The table below gives the elastic constant C13, volume per atom and formation energy of 12 crystals that contain indium, all calculated with PET-OMat-S in UPET 0.3.1. These results don't show whether each crystal can be made, and a few of them have only ever existed on paper.

| crystal | C13 (GPa) | volume per atom (Å³) | formation energy (eV/atom) |
|---|---|---|---|
| BaSrIn4Sb4 (P-3m1) | 21 | 36.041 | -0.48 |
| La3In4Cl (I4/mcm) | 33 | 28.511 | -0.90 |
| Ga4InSb3P2 (R3m) | 24 | 27.396 | -0.18 |
| In5Sb3N2 (R3m) | 39 | 27.244 | 0.27 |
| InCuSn2 (P-3m1) | 37 | 24.457 | 0.02 |
| In2CuSn (P4/mmm) | 45 | 22.656 | 0.08 |
| InNi2BiSb2 (R3m) | 64 | 22.147 | -0.08 |
| In3CoCu (P3m1) | 47 | 18.682 | 0.01 |
| InNi4 (P-6m2) | 125 | 13.121 | 0.28 |
| Mn2GaInNi4 (R-3m) | 85 | 12.959 | -0.20 |
| Al2Ga3InN6 (R3) | 79 | 11.986 | -0.72 |
| InB2N3 (P3m1) | 130 | 8.906 | -0.10 |

The table suggests that the volume per atom tends to be smaller in crystals whose elastic constant C13 is higher, at least as a rule. The trend breaks down for InNi4 and Al2Ga3InN6. Although InNi4 has the higher elastic constant C13 of the two (125 GPa and 79 GPa), its volume per atom is larger than that of Al2Ga3InN6 (13.121 Å³ and 11.986 Å³).